Computed maximum zone-centre phonon frequency without LO shift and transverse speed of sound for crystals of space group P-3m1

We ran MACE-MPA-0 calculations in MACE 0.3.16 for 12 crystals of space group P-3m1. The table shows the resulting maximum zone-centre phonon frequency without LO shift and transverse speed of sound.

| crystal | max. phonon at Γ, no LO shift (cm⁻¹) | transverse speed of sound (km/s) |
|---|---|---|
| Ti3C2N | 683.58 | 6.308 |
| NbMo2N3 | 605.24 | 4.567 |
| TaW2MoN4 | 586.19 | 3.604 |
| HfW2MoN4 | 576.89 | 3.447 |
| Y2O3 | 468.84 | 2.943 |
| VCo2Si6 | 369.75 | 3.682 |
| Ir2RuSi6 | 325.97 | 1.322 |
| CoCu | 246.53 | 2.659 |
| NiCu3Pt2 | 239.70 | 2.293 |
| Cu5Pt | 239.17 | 2.295 |
| Cu2Pt3 | 219.73 | 1.131 |
| MnFe2 | 213.29 | 3.191 |

The maximum zone-centre phonon frequency without LO shift is highest for Ti3C2N, with 683.58 cm⁻¹, and lowest for MnFe2, with 213.29 cm⁻¹. A higher maximum zone-centre phonon frequency without LO shift tends to go with a higher transverse speed of sound. Ir2RuSi6 is an exception. Its maximum zone-centre phonon frequency without LO shift is higher than that of MnFe2 (325.97 cm⁻¹ against 213.29 cm⁻¹), but its transverse speed of sound is lower (1.322 km/s against 3.191 km/s). Crystals that contain nitrogen (4 of them) average 612.98 cm⁻¹ in maximum zone-centre phonon frequency without LO shift, the rest 290.37 cm⁻¹.